Calculated net spin moment per atom, elastic constant C12 and shear modulus of crystals of space group Fm-3m

Below are 14 crystals of space group Fm-3m with their net spin moment per atom, elastic constant C12 and shear modulus. We computed them with PBE, using VASP 6.6.1.

| crystal | net moment per atom (μB) | C12 (GPa) | shear modulus (GPa) |
|---|---|---|---|
| Cs2MoCl6 | 0.222 | 7.4 | 3.64 |
| K2ReCl6 | 0.333 | 8.9 | 6.23 |
| PrCd3 | 0.602 | 41.3 | 15.20 |
| Rb2KCrF6 | 0.300 | 14.8 | 15.52 |
| Li6MnCl8 | 0.333 | 19.6 | 16.53 |
| Rb2NaCrF6 | 0.300 | 24.5 | 23.12 |
| PrMg3 | 0.611 | 28.6 | 27.44 |
| ZrVF6 | 0.375 | 13.4 | 33.80 |
| ZrNiF6 | 0.250 | 27.6 | 35.02 |
| HfNiF6 | 0.250 | 29.0 | 36.27 |
| TiNiF6 | 0.250 | 28.9 | 39.47 |
| Fe3Ge | 1.358 | 162.8 | 57.47 |
| AlFe3 | 1.495 | 158.4 | 63.46 |
| Mn3Al | 0.749 | 134.3 | 87.13 |

In most cases, the crystal with the higher shear modulus also has the higher elastic constant C12. Not all crystals follow this. ZrVF6 has a higher shear modulus than PrCd3, 33.80 GPa against 15.20 GPa. Its elastic constant C12, 13.4 GPa, is still lower than the 41.3 GPa of PrCd3. Going down the group, the shear modulus goes up and down: TiNiF6 39.47 GPa, ZrNiF6 35.02 GPa, HfNiF6 36.27 GPa. The shear modulus is highest for Mn3Al, with 87.13 GPa, and lowest for Cs2MoCl6, with 3.64 GPa.